# Mean nearest-neighbour distance and density of states near the Fermi level for a set of films with (11-20) faces

Below are 12 films with (11-20) faces with their mean nearest-neighbour distance and density of states near the Fermi level, all computed with PBEsol using Quantum ESPRESSO.

```
crystal           crystal structure    film  mean nearest-neighbour distance (Å)  DOS within 0.2 eV of the Fermi level (states/eV per atom)
Sc2CuGeN4(11-20)              P-6m2   8.5 Å                                1.916                                                        0.1
TiB2(11-20)                  P6/mmm   9.1 Å                                1.925                                                        0.5
TiAlN2(11-20)                  R-3m   4.3 Å                                2.023                                                        0.6
HfMoN2(11-20)                 P-6m2   7.2 Å                                2.058                                                        0.4
WN(11-20)                   WC type  14.2 Å                                2.142                                                        0.5
Ta2GaC(11-20)              P6_3/mmc   7.7 Å                                2.273                                                        0.6
Y2C(11-20)                     R-3m   8.9 Å                                2.328                                                        1.0
CoCu(11-20)                 WC type   6.1 Å                                2.359                                                        1.1
CoNiPt(11-20)                  P3m1   6.5 Å                                2.399                                                        1.2
PdRuSi4(11-20)                 R-3m   8.0 Å                                2.436                                                        0.6
Ba2N(11-20)                    R-3m   7.8 Å                                2.494                                                        0.4
MgPb2(11-20)                  P-6m2   6.9 Å                                3.092                                                        0.4
```

A plot of mean nearest-neighbour distance against density of states near the Fermi level for these crystals would show scatter rather than a trend. MgPb2(11-20) has the largest mean nearest-neighbour distance in the table (3.092 Å), and Sc2CuGeN4(11-20) has the smallest mean nearest-neighbour distance (1.916 Å).